The volume per atom and minimum optical phonon frequency of crystals that contain copper

For 6 crystals that contain copper, we collect here the volume per atom and minimum optical phonon frequency as calculated with PET-MAD-S 1.6 using UPET. The mean atomic mass is not a calculated result but follows directly from the chemical formula.

| crystal | structure | mean atomic mass (u) | volume per atom (Å³) | min. optical phonon at Γ (cm⁻¹) |
|---|---|---|---|---|
| MgHfCu2Te4 | I-4 | 105.04 | 29.78 | 44.8 |
| Y3CuN | Pm-3m | 68.85 | 21.25 | 49.2 |
| CuAu2Pt3 | C2/m | 173.79 | 15.43 | 56.1 |
| ScCuNF | P3m1 | 35.38 | 14.48 | -122.9 |
| Cu4AgSn | F-43m | 80.13 | 14.21 | 64.5 |
| AlCu | Pmmn | 45.26 | 13.29 | 116.7 |

Broadly, crystals with a larger volume per atom tend to have a lower minimum optical phonon frequency. Y3CuN does not fit this tendency: its volume per atom is larger than that of ScCuNF (21.25 Å³ against 14.48 Å³), yet its minimum optical phonon frequency is higher (49.2 cm⁻¹ against -122.9 cm⁻¹). Negative values in the phonon frequencies should be read as imaginary frequencies. Where they appear, the structure is not stable in this form.